# Values of Drude plasma energy and density for crystals of space group R3m that contain carbon

For each of 13 crystals of space group R3m that contain carbon, the table gives the Drude plasma energy and density as calculated with PBEsol in GPAW 26.7.0.

| crystal | Drude plasma energy (eV) | density (g/cm³) |
|---|---|---|
| Ti2CN | 4.223 | 4.1 |
| NbSiC2 | 3.836 | 5.0 |
| NbVCS | 4.027 | 6.3 |
| TiNbC | 4.453 | 6.3 |
| NbVBC | 4.240 | 6.7 |
| V2GeC | 4.264 | 6.7 |
| WSiC2 | 3.594 | 8.5 |
| TaGeC2 | 4.124 | 8.8 |
| GaMo2C | 5.103 | 8.8 |
| ZrTaCN | 6.789 | 10.8 |
| NbWC | 5.862 | 12.3 |
| HfTaCN | 6.978 | 14.2 |
| TaWC | 5.568 | 16.1 |

The density is highest for TaWC and lowest for Ti2CN, at 16.1 g/cm³ and 4.1 g/cm³ respectively. A higher density mostly goes with a higher Drude plasma energy in these crystals. The trend does not hold for WSiC2 relative to Ti2CN: density 8.5 g/cm³ against 4.1 g/cm³, Drude plasma energy 3.594 eV against 4.223 eV. The crystal with the higher density thus has the lower Drude plasma energy. A further exception is TaGeC2. Its density of 8.8 g/cm³ is higher than the 6.3 g/cm³ of TiNbC, yet its Drude plasma energy of 4.124 eV is lower than the 4.453 eV of TiNbC.